### Estimated Vickers hardness and Debye temperature computed for a set of crystals that contain phosphorus

This table holds the estimated Vickers hardness and Debye temperature for 8 crystals that contain phosphorus. None of it is measured: the numbers were computed with GFN1-xTB, using tblite 0.8.0.

```
crystal	structure	estimated Vickers hardness (GPa)	elastic Debye temperature (K)
In8As5P3	P2	2.67	204.3
In6AsP5	Cm	3.57	249.2
Al3Ga3SbAs3P2	Cm	4.34	306.2
Ga3In3AsP5	Cm	4.42	294.4
Al4As3P	R3m	4.55	350.9
Al4As3P	Cm	4.58	351.7
Al5GaAs4P2	Cm	4.79	353.4
Al3GaIn2P6	Cm	4.95	362.9
```

Where the estimated Vickers hardness is higher, the Debye temperature is usually higher too. Take Ga3In3AsP5 (estimated Vickers hardness 4.42 GPa, Debye temperature 294.4 K) and Al3Ga3SbAs3P2 (estimated Vickers hardness 4.34 GPa, Debye temperature 306.2 K). The first has the higher estimated Vickers hardness, but its Debye temperature is lower, which goes against the trend. Of all the entries, Al3GaIn2P6 has the highest estimated Vickers hardness, at 4.95 GPa, and In8As5P3 has the lowest, at 2.67 GPa.

Keep in mind that these calculations say nothing about whether every one of these crystals can actually be made. Some exist only on paper.